# Calculated maximum lasting d-shell moment, maximum instantaneous d-shell moment and Sommerfeld coefficient of crystals of space group P6_3/mmc

This table gives calculated values, not measured ones: the maximum lasting d-shell moment, maximum instantaneous d-shell moment and Sommerfeld coefficient of 8 crystals of space group P6_3/mmc, obtained with PBEsol+DMFT in w2dynamics 1.1.5 on the bands of Quantum ESPRESSO 7.5. A relaxation with PBEsol precedes these calculations and supplies the crystal structures. The calculations assume a paramagnet at 600 K.

| crystal | max. lasting moment of a d shell (μB) | max. instantaneous moment of a d shell (μB) | Sommerfeld coefficient γ (mJ/(K²·mol of atoms)) |
|---|---|---|---|
| HfNbN2 | 0.046 | 1.577 | 1.26 |
| BaNiSe3 | 0.138 | 0.979 | 2.02 |
| Mn3Ir | 0.365 | 2.070 | 4.66 |
| CsNbCl3 | 0.413 | 1.672 | 1.29 |
| VCuO2 | 0.736 | 1.808 | 3.49 |
| Fe3Ge | 1.325 | 2.112 | 23.90 |
| Mn3Ga | 1.476 | 2.412 | 20.24 |
| Mn3Ge | 1.563 | 2.434 | 19.42 |

In general, the Sommerfeld coefficient rises with the maximum instantaneous d-shell moment, although not in every case. Mn3Ge departs from this tendency: its maximum instantaneous d-shell moment is larger than that of Fe3Ge (2.434 μB against 2.112 μB), yet its Sommerfeld coefficient is smaller (19.42 mJ/(K²·mol of atoms) against 23.90 mJ/(K²·mol of atoms)). The 3 crystals that contain manganese have a mean Sommerfeld coefficient of 14.77 mJ/(K²·mol of atoms), the others a mean of 6.39 mJ/(K²·mol of atoms).